Listed below are 9 crystals with the zinc-blende structure with their density and volume per atom, calculated in CP2K at the optB88-vdW level.

```
crystal,density (g/cm³),volume per atom (Å³)
GeS,3.019,28.8
ZnS,3.985,20.3
SiSn,4.298,28.4
ZnSe,5.029,23.8
BAs,5.048,14.1
CdSe,5.299,30.0
InSb,5.309,37.0
InBi,6.581,40.8
HgTe,7.221,37.7
```

In the table, the volume per atom of InBi (40.8 Å³) is the largest, and that of BAs (14.1 Å³) the smallest. The density and the volume per atom tend to rise together: where the density is higher, the volume per atom is mostly larger as well. Compared with GeS, BAs has a higher density (5.048 g/cm³ against 3.019 g/cm³) but a volume per atom that is smaller (14.1 Å³ against 28.8 Å³). This pair runs against the tendency. The density follows from two quantities: mean atomic mass in u and volume per atom in Å³. Their ratio, times 1.6605, is the density in g/cm³.